Using PBE in the unnamed plane-wave code, we computed the maximum shift of a host atom and outward shift of the neighbours of 9 point defects in crystals that contain titanium. The table summarizes what came out.

```
crystal     crystal structure                                             defect  max. shift of a host atom (Å)  mean outward shift of neighbours (Å)
TiTaNb3Ru5                 Pm         Ru vacancy (site 3 of 5), cell of 29 atoms                          0.117                                -0.037
TiNb3C2N2               P-6m2                        N vacancy, cell of 31 atoms                          0.146                                 0.033
TiO2                 P4_2/mnm                        O vacancy, cell of 47 atoms                          0.345                                 0.315
ZrHfTi2O8                  P2  Hf-on-Ti antisite (site 1 of 2), cell of 36 atoms                          0.108                                 0.085
Ti2TaVSi4                Pmm2                 Ta-on-V antisite, cell of 32 atoms                          0.140                                 0.063
TiPtSi                   Pnma                       Ti vacancy, cell of 23 atoms                          0.114                                -0.016
Ba2ZrTiO6               Fm-3m                       Zr vacancy, cell of 39 atoms                          0.146                                 0.123
ZrTi3O8                  C222         Ti vacancy (site 2 of 2), cell of 35 atoms                          0.607                                 0.241
HfTiGe2O8                Immm                Hf-on-Ge antisite, cell of 36 atoms                          0.165                                 0.125
```

The largest maximum shift of a host atom in the table belongs to the Ti vacancy in ZrTi3O8, and the smallest maximum shift of a host atom belongs to the Hf-on-Ti antisite in ZrHfTi2O8. In most rows, a larger maximum shift of a host atom is paired with a larger outward shift of the neighbours. Treat this as a tendency, not a rule. A counterexample: the Ru vacancy in TiTaNb3Ru5 (maximum shift of a host atom 0.117 Å, outward shift of the neighbours -0.037 Å) and the Hf-on-Ti antisite in ZrHfTi2O8 (maximum shift of a host atom 0.108 Å, outward shift of the neighbours 0.085 Å). The maximum shift of a host atom of the Ru vacancy in TiTaNb3Ru5 is larger, yet its outward shift of the neighbours is smaller. The mean maximum shift of a host atom is 0.274 Å among the 5 crystals that contain oxygen and 0.129 Å among those that do not.